The table lists the calculated formation energy, volume per atom and maximum atomic spin moment of 9 crystals that contain oxygen, obtained at the PBE+U level with VASP. The mean atomic mass in the table was not a result of the calculations. It followed directly from the chemical formula.

| crystal | formation energy (eV/atom) | mean atomic mass (u) | volume per atom (Å³) | max. spin moment of an atom (μB) |
|---|---|---|---|---|
| Mn2Ag2O3 (P4_32_12) | −1.169 | 53 | 15.99 | 4.54 |
| Cs4K2Fe2O5 (P4_2/mnm) | −1.399 | 62 | 25.73 | 3.67 |
| Na2Mn3PdO6 (P-1) | −1.540 | 34 | 15.44 | 3.67 |
| RbVCd4O7 (P6_3mc) | −1.570 | 54 | 15.45 | 0.00 |
| Li3Ni3TeO8 (R-3m) | −1.657 | 30 | 10.24 | 1.68 |
| Ca4MnRuO8 (P4/mmm) | −2.636 | 32 | 12.46 | 3.30 |
| Ba2V3O9 (P2_1) | −2.842 | 41 | 15.73 | 1.02 |
| Ca2CoSi2O7 (P-42_1m) | −3.080 | 26 | 13.16 | 2.70 |
| Gd2Be2O5 (C2/c) | −3.455 | 46 | 10.80 | 6.84 |

No crystal in the table exceeded the volume per atom of Cs4K2Fe2O5, which came to 25.73 Å³, and none fell below the 10.24 Å³ of Li3Ni3TeO8. Where the volume per atom was larger, the mean atomic mass was usually higher too.

The tendency did not hold for Na2Mn3PdO6 and Gd2Be2O5. Although Na2Mn3PdO6 had the larger volume per atom, 15.44 Å³ against 10.80 Å³, its mean atomic mass was lower (34 u against 46 u). Na2Mn3PdO6 and RbVCd4O7 had nearly the same volume per atom, 15.44 Å³ and 15.45 Å³, but clearly different mean atomic masses: 34 u and 54 u.

It should be kept in mind that such calculations could not settle whether all of these crystals were makeable, as some existed only on paper.